On the longitudinal speed of sound, volume per atom and elastic constant C44 of crystals that contain vanadium

For 14 crystals that contain vanadium, longitudinal speed of sound, volume per atom and elastic constant C44 were calculated with PBEsol in the unnamed plane-wave code and are tabulated below.

```
crystal            longitudinal speed of sound (km/s)  volume per atom (Å³)  C44 (GPa)
VN (rock salt)                                  9.560                  8.45        137
V4SiC3 (P6_3/mmc)                               9.179                  9.90        198
VMn2Si (Heusler)                                7.848                 10.98        160
Ta2Nb2VN5 (P-6m2)                               7.834                 10.23        240
Ta2VN3 (P-6m2)                                  7.395                  9.94        248
VMo3 (Fm-3m)                                    6.580                 14.70         91
HfTaVN3 (P-6)                                   6.483                 10.79        141
V6SiSn (Pm-3)                                   6.342                 13.64         61
VFeRu2 (Heusler)                                6.324                 12.89        133
V7Cu (Im-3m)                                    6.274                 12.69         48
V6GeSn (Pm-3)                                   5.805                 13.87         41
V2Pd (P4/nmm)                                   5.649                 13.51         50
TaV6 (I4/mmm)                                   5.414                 13.66         25
TaVRuW (F-43m)                                  5.376                 14.80         89
```

Crystals whose longitudinal speed of sound is higher tend to have a smaller volume per atom. One case against the tendency is VMo3 versus V7Cu: longitudinal speed of sound 6.580 km/s against 6.274 km/s, but volume per atom 14.70 Å³ against 12.69 Å³, so the volume per atom of VMo3 is larger.

Calculations of this kind do not show whether all of these crystals can be made, and some exist only on paper.